The table below contains 11 crystals that contain magnesium, together with their band gaps as calculated in VASP with SCAN. The crystal structures had been relaxed with PBE before these calculations. The mean atomic masses are obtained from the formulas, not from the calculations.

```
crystal     structure  band gap (eV)  mean atomic mass (u)
Sr2MgReO6       Fm-3m          0.000                 48.17
Mg2Cu4SiSn      P-3m1          0.000                 56.20
Mg2Zn5CdO8        R3m          0.618                 38.49
MgZn2O3        P6_3mc          1.724                 33.84
Mg6Te2SeS3       P31m          2.486                 48.02
Li2MgTa2O7     I4/mmm          2.549                 42.67
SrMgCl4        P4/mmm          3.758                 42.29
Mg6ZnO7          R-3m          3.959                 23.09
MgSiN2         Pna2_1          4.559                 20.10
MgO         rock salt          5.258                 20.15
MgSiO3            R3c          5.821                 20.08
```

The table shows a tendency for the band gap to be smaller in crystals whose mean atomic mass is higher. An exception is found in Mg6Te2SeS3 and Mg2Zn5CdO8: although the mean atomic mass of Mg6Te2SeS3 is higher (48.02 u against 38.49 u), its band gap is larger than that of Mg2Zn5CdO8 (2.486 eV against 0.618 eV). Although the mean atomic mass of Sr2MgReO6 (48.17 u) is close to that of Mg6Te2SeS3 (48.02 u), their band gap differs clearly: 0.000 eV against 2.486 eV. It should be borne in mind that such calculations do not establish whether every one of these crystals can be made. Some are known only on paper.